Calculated minimum direct gaps of crystals that contain indium

For 8 crystals that contain indium, the minimum direct gaps below were calculated with PBE in VASP. All crystal structures had first been relaxed with PBEsol. The mean atomic mass is not a calculated result. It follows from the formula. Whether all these crystals can be made is not shown by such calculations, and some of them exist only on paper.

```
crystal,structure,minimum direct gap (eV),mean atomic mass (u)
InAg7O4,P2/m,0.911,77.8
AlIn4As2P3,R3m,0.430,72.9
GaInP2,I-42d,1.205,61.6
GaInN2,P3m1,0.363,53.1
ScInN2,Pna2_1,2.246,46.9
ScInO3,R3c,2.932,41.6
YSc5InN7,Cm,1.063,37.6
InCuC2O6,R-3,0.344,29.8
```

Here the mean atomic mass does not follow the minimum direct gap in any clear pattern. For the 3 crystals that contain scandium, the mean minimum direct gap is 2.080 eV. For the rest it is 0.651 eV.